## Density, lattice parameter a and minimum direct gap across a set of crystals with the half-Heusler structure that contain bismuth

We calculated the density, lattice parameter a and minimum direct gap of 6 crystals with the half-Heusler structure that contain bismuth with LDA, running the calculations in GPAW. The table gathers the results.

| crystal | density (g/cm³) | a (Å) | minimum direct gap (eV) |
|---|---|---|---|
| NbRuBi | 11.33 | 6.182 | 1.460 |
| TiCoBi | 10.28 | 5.887 | 1.694 |
| YNiBi | 9.40 | 6.315 | 1.054 |
| ScNiBi | 9.20 | 6.088 | 1.170 |
| LiMgBi | 5.39 | 6.666 | 0.679 |
| CaLiBi | 4.83 | 7.059 | 1.696 |

- Scanning the density column, you will find the largest value for NbRuBi, at 11.33 g/cm³, and the smallest for CaLiBi, at 4.83 g/cm³.
- A crystal with a larger lattice parameter a will, more often than not, have a lower density.
- NbRuBi and TiCoBi run against this tendency. NbRuBi has the larger lattice parameter a of the two (6.182 Å and 5.887 Å), while its density is higher (11.33 g/cm³ and 10.28 g/cm³).